## Calculated work function and density of states near the Fermi level for films with (100) faces

The work function and density of states near the Fermi level given here for 7 films with (100) faces were obtained by calculation, using PBE as implemented in SIESTA 5.4.2. Structural relaxation was done beforehand with PBEsol, and the values here were calculated on those structures.

```
crystal      crystal structure    film  work function (eV)  DOS within 0.2 eV of the Fermi level (states/eV per atom)
InAu3(100)                Pmmn   9.4 Å               4.674                                                        0.4
WAs2(100)                 C2/m   4.0 Å               4.462                                                        0.6
Ru2SiC(100)               P2_1  13.2 Å               4.248                                                        0.5
TiVO4(100)               I-4m2   3.7 Å               4.609                                                        0.5
NiPdGe(100)             P4/nmm   5.4 Å               4.433                                                        0.5
ScAu2(100)              I4/mmm   5.3 Å               3.537                                                        0.8
Zr3Ga2(100)             P4/mbm   3.6 Å               3.382                                                        1.5
```

The largest work function in the table belongs to InAu3(100), at 4.674 eV. The smallest belongs to Zr3Ga2(100), at 3.382 eV. As a general tendency, the work function is smaller where the density of states near the Fermi level is higher. Compare WAs2(100) with Ru2SiC(100). Although WAs2(100) has the higher density of states near the Fermi level (0.6 states/eV per atom, against 0.5 states/eV per atom for Ru2SiC(100)), its work function of 4.462 eV is larger than the 4.248 eV of Ru2SiC(100).